Calculated values of the mean nearest-neighbour distance and minimum direct gap are reported here for 15 films that contain antimony. All calculations were carried out in the unnamed code at the PBEsol level.

| crystal | crystal structure | film | mean nearest-neighbour distance (Å) | minimum direct gap (eV) |
|---|---|---|---|---|
| Si6Sb2N4O3(010) | – | 8 Å, Sb at the surface | 1.756 | 1.4 |
| Ga5Sb3AsN(100) | – | 8 Å, N at the surface | 2.309 | 0.8 |
| Ga2InB2Sb5(11-20) | R3m | 8.2 Å | 2.421 | 0.4 |
| Al5SbAs3P(11-20) | R3m | 8.1 Å | 2.432 | 1.1 |
| AlIn2SbP2(100) | Imm2 | 6.3 Å | 2.506 | 0.6 |
| AlIn4Sb2P3(010) | R3m | 6.4 Å | 2.537 | 0.5 |
| ZnSnSbAs(11-20) | R3m | 8.5 Å | 2.542 | 0.5 |
| Al2Ga3Sb4As(100) | Imm2 | 4.3 Å | 2.554 | 0.8 |
| Al3InSb3As(11-20) | R3m | 17.3 Å | 2.579 | 0.5 |
| GaSb(11-20) | wurtzite | 8.6 Å | 2.623 | 1.3 |
| AlSb(110) | zinc blende | 10.9 Å | 2.652 | 1.1 |
| Na3SbSe4(001) | I-43m | 18.5 Å | 2.694 | 1.0 |
| SrCaCd4Sb4(010) | C2/m | 9.4 Å | 2.904 | 0.7 |
| NaCdSb(010) | Pnma | 7.1 Å | 2.941 | 0.5 |
| K2BiSbTe4(010) | C2/m | 8.9 Å | 3.017 | 1.3 |

The minimum direct gap ranges from 0.4 eV for Ga2InB2Sb5(11-20) to 1.4 eV for Si6Sb2N4O3(010). Across these crystals, the mean nearest-neighbour distance gives no clear indication of the minimum direct gap. A mean minimum direct gap of 0.5 eV is found for the 4 crystals that contain indium, compared with 1.0 eV for the rest. Although Ga2InB2Sb5(11-20) and Al5SbAs3P(11-20) have almost equal mean nearest-neighbour distances (2.421 Å and 2.432 Å), their minimum direct gaps are clearly different, at 0.4 eV and 1.1 eV.